We calculated the effective hole mass, effective electron mass and minimum direct gap of 13 crystals that contain carbon with GLLB-SC, using GPAW 26.7.0. The table shows the results. The calculations used crystal structures that had been relaxed beforehand with PBEsol. The mean atomic mass in the table is not a calculated result but follows directly from the formula.

```
crystal              mean atomic mass (u)  hole mass (mₑ)  electron mass (mₑ)  minimum direct gap (eV)
CO2 (Ima2)                             15             3.8                 1.2                   10.933
Cs2LiIrC6N6 (Fm-3m)                    39             2.4                 1.5                    8.281
BaCO3 (Pnma)                           39             4.2                 1.3                    8.069
Si2GeC3 (P6_3mc)                       27             0.7                 0.5                    4.484
MgAl2C2 (P-3m1)                        20             0.7                 0.4                    4.394
GeC (zinc blende)                      42             0.3                 0.3                    4.113
AgCNO (R3m)                            37             1.2                 0.7                    3.736
Si4PbC5 (I-4)                          38             0.5                 0.4                    3.716
ZnSiCS (R3m)                           34             0.5                 0.3                    3.101
SiSnC2 (R3m)                           43             0.4                 0.3                    2.917
ZrSiC2 (R3m)                           36             0.9                 0.6                    2.045
GeC (R-3m)                             42             0.3                 0.3                    2.044
SiC3 (Imm2)                            16             0.4                 0.6                    1.633
```

Among these crystals, the minimum direct gap is largest for CO2 (10.933 eV) and smallest for SiC3 (1.633 eV). The effective hole mass and the minimum direct gap tend to rise together: a larger effective hole mass usually goes with a larger minimum direct gap.

Compared with GeC (zinc blende), ZrSiC2 has a larger effective hole mass (0.9 mₑ against 0.3 mₑ) but a smaller minimum direct gap (2.045 eV against 4.113 eV), which runs against the trend. The 3 crystals that contain oxygen have a mean minimum direct gap of 7.579 eV, while the others have one of 3.673 eV.